Calculated band gaps of crystals of space group P-43m

To get a feel for how such data can be read, we start from a table of 13 crystals of space group P-43m. Their band gaps were calculated with PW91 in GPAW. It is important to know that the atomic positions and cell shapes came from an earlier relaxation with PBEsol. The mean atomic mass in the table is not a result of the calculations. It follows directly from the chemical formula.

| crystal | mean atomic mass (u) | band gap (eV) |
|---|---|---|
| Si7C | 26.1 | 0.000 |
| GaB3P4 | 28.3 | 0.555 |
| Mg3CdO4 | 31.2 | 2.136 |
| MgCd3O4 | 53.2 | 0.488 |
| Zn4SeS3 | 54.6 | 1.886 |
| Mg3Ni3As4 | 54.9 | 0.000 |
| GaIn3P4 | 67.3 | 0.826 |
| Cd4SeS3 | 78.1 | 0.923 |
| Mg3Pt3As4 | 95.8 | 0.000 |
| Nb4Co4Sn3Pb | 97.6 | 1.012 |
| Nb4Co4SnPb3 | 112.3 | 0.967 |
| Zn3HgTe4 | 113.4 | 0.738 |
| Hg4SeS3 | 122.2 | 0.000 |

For these crystals, the band gap varies without any clear link to the mean atomic mass.